Computed maximum gap near the Fermi level and distance to the site's neighbours for point defects in crystals that contain aluminium

Using LDA in the unnamed plane-wave code, we calculated the maximum gap near the Fermi level and distance to the site's neighbours of 10 point defects in crystals that contain aluminium, and the results are listed below.

| crystal | crystal structure | defect | max. gap near the Fermi level (eV) | mean distance to neighbours (Å) |
|---|---|---|---|---|
| AlGaO3 | R3c | 12.5% Si | 3.9 | 1.81 |
| Al2O3 | R-3c | Ga-doped, cell of 40 atoms | 6.0 | 1.96 |
| AlGa2N3 | P3m1 | Sn-doped, cell of 48 atoms | 2.2 | 2.07 |
| ScAlGaInO6 | R3 | Cd-doped, cell of 40 atoms | 2.8 | 2.18 |
| YScAl2O6 | R3 | Hg-doped, cell of 40 atoms | 3.5 | 2.26 |
| GaAlP2 | R3m | 14.3% Si | 1.4 | 2.27 |
| Al2GaP3 | P3m1 | Zn-doped, cell of 24 atoms | 1.2 | 2.33 |
| Al2Ga2As3P | R3m | Zn-doped, cell of 32 atoms | 1.0 | 2.38 |
| AlGa3P4 | P-43m | Sn-doped, cell of 32 atoms | 1.3 | 2.50 |
| Al2GaInTeSe3 | – | Pb-doped, sheet, cell of 32 atoms | 1.0 | 2.78 |

The table spans distance to the site's neighbours values from 1.81 Å for AlGaO3 with 12.5% Si up to 2.78 Å for Pb-doped Al2GaInTeSe3. A larger distance to the site's neighbours mostly comes with a smaller maximum gap near the Fermi level in this table, though not in every case. Exceptions exist. For Hg-doped YScAl2O6, the distance to the site's neighbours is 2.26 Å and the maximum gap near the Fermi level 3.5 eV, for Sn-doped AlGa2N3 they are 2.07 Å and 2.2 eV, so the distance to the site's neighbours of Hg-doped YScAl2O6 is larger while its maximum gap near the Fermi level is larger.